# Table: lattice parameter b and volume per atom, crystals of space group Pnma that contain tellurium

Calculated lattice parameter b and volume per atom for 7 crystals of space group Pnma that contain tellurium (PBEsol, the unnamed code).

| crystal | b (Å) | volume per atom (Å³) |
|---|---|---|
| TlAgTe | 4.8286 | 26.8 |
| SnTeO4 | 6.0680 | 17.5 |
| InTlTe | 5.5987 | 29.4 |
| TlHgTe | 4.8003 | 28.9 |
| KTlTe | 5.4285 | 35.9 |
| ThTe2 | 4.4869 | 30.3 |
| RbTlTe | 5.1102 | 40.7 |

Of all entries, RbTlTe shows the largest volume per atom (40.7 Å³) and SnTeO4 the smallest (17.5 Å³). Between the lattice parameter b and the volume per atom there is no clear connection in this set.